### Calculated volume per atom and density of crystals of two elements

In this example, 12 crystals of two elements are compared. Their volume per atom and density were calculated with rev-vdW-DF2, using VASP. It should be kept in mind that the mean atomic mass follows from the formula and is not a result of the calculations.

```
crystal            volume per atom (Å³)  mean atomic mass (u)  density (g/cm³)
HfTe2 (CdI2 type)                 29.74                144.56             8.07
AlP (CsCl type)                   15.21                 28.98             3.16
As2O3 (Fd-3m)                     16.20                 39.57             4.06
Hf2N (P-6m2)                      15.68                123.66            13.10
SbAs (R3m)                        26.15                 98.34             6.25
Al2O3 (R-3)                        9.07                 20.39             3.73
TiSe (P4/nmm)                     22.94                 63.42             4.59
CdS (wurtzite)                    25.58                 72.23             4.69
PbSe (rock salt)                  29.35                143.09             8.10
NaH (rock salt)                   13.81                 12.00             1.44
InAs (wurtzite)                   29.11                 94.87             5.41
BaO2 (I4/mmm)                     16.85                 56.44             5.56
```

As a rule, crystals with a higher mean atomic mass are seen to have a larger volume per atom as well, although there are exceptions. The trend does not hold everywhere. Compared with TiSe, Hf2N has a higher mean atomic mass (123.66 u against 63.42 u), but its volume per atom is smaller (15.68 Å³ against 22.94 Å³). A mean volume per atom of 14.04 Å³ is found for the 3 crystals that contain oxygen, and one of 23.06 Å³ for all the others. The volume per atom ranges from 9.07 Å³ for Al2O3 to 29.74 Å³ for HfTe2.